The table below lists the calculated density and volume per atom of 10 crystals that contain platinum. All values were obtained with SevenNet-l3i5 in SevenNet.

| crystal | density (g/cm³) | volume per atom (Å³) |
|---|---|---|
| Co2Ni5Pt (P4/mmm) | 11.0 | 11.48 |
| AlNiPtIr (R3m) | 14.1 | 13.96 |
| NiPtSiGe (Pm) | 10.2 | 14.47 |
| PdPtSi (P-62m) | 12.4 | 14.75 |
| NiPt4 (R-3m) | 18.9 | 14.78 |
| PdPt3Si4 (Pmc2_1) | 10.9 | 15.35 |
| CoPt2W2Si4 (P3m1) | 10.8 | 15.87 |
| CuPtS2 (P4/mmm) | 8.4 | 15.91 |
| MgPt (P2_13) | 11.0 | 16.50 |
| LuPt4P2 (P4_2/mnm) | 14.6 | 16.57 |

The largest volume per atom in the table belongs to LuPt4P2 (16.57 Å³), and the smallest belongs to Co2Ni5Pt (11.48 Å³). Sorting the crystals by density brings no visible order to their volume per atom.

Since density is the mean atomic mass divided by the volume per atom, it can be computed directly from these two values. With u and Å³ as units, a factor of 1.6605 converts the result to g/cm³. Co2Ni5Pt and CoPt2W2Si4 have nearly the same density (11.0 g/cm³ and 10.8 g/cm³), but their volume per atom differs clearly, at 11.48 Å³ and 15.87 Å³. The mean volume per atom is 13.67 Å³ among the 4 crystals that contain nickel and 15.82 Å³ among the rest.